### Films with (110) faces that contain oxygen: net spin moment per atom, density of states near the Fermi level and mean nearest-neighbour distance

The table below lists the net spin moment per atom, density of states near the Fermi level and mean nearest-neighbour distance of 10 films with (110) faces that contain oxygen, all calculated with PBEsol in the unnamed plane-wave code.

```
crystal          crystal structure                     film  net moment per atom (μB)  DOS within 0.2 eV of the Fermi level (states/eV per atom)  mean nearest-neighbour distance (Å)
Ti8Mn4C3O3(110)                  –   7 Å, Mn at the surface                     0.614                                                      0.793                                2.016
Ce2Eu3O5(110)                    –   9 Å, Ce at the surface                     2.382                                                      1.687                                2.396
Ti8Cr4C3O3(110)                  –   7 Å, Cr at the surface                     0.540                                                      0.650                                2.026
Mg3CoO4(110)                     –  12 Å, Co at the surface                     0.375                                                      0.325                                2.056
VO2(110)                  P4_2/mnm                   12.8 Å                     0.332                                                      0.371                                1.829
Mg5Ni2O7(110)                    –  10 Å, Ni at the surface                     0.286                                                      0.313                                2.035
Ti8V4C3O3(110)                   –    7 Å, V at the surface                     0.406                                                      0.751                                2.037
Ti3SO5(110)                      –   10 Å, S at the surface                     0.019                                                      0.178                                1.964
Ti9Se4O14(110)                   –  12 Å, Se at the surface                     0.031                                                      0.475                                1.957
V4SeO7(110)                      –  13 Å, Se at the surface                     0.333                                                      0.463                                1.915
```

- The largest net spin moment per atom in the table belongs to Ce2Eu3O5(110) (2.382 μB). The smallest net spin moment per atom belongs to Ti3SO5(110) (0.019 μB).
- There is a general tendency for the density of states near the Fermi level to be higher in crystals whose net spin moment per atom is larger.
- Exceptions exist. Take Mg3CoO4(110): its net spin moment per atom, 0.375 μB, is larger than that of Ti9Se4O14(110), 0.031 μB. Yet its density of states near the Fermi level, 0.325 states/eV per atom, is lower than that of Ti9Se4O14(110), 0.475 states/eV per atom.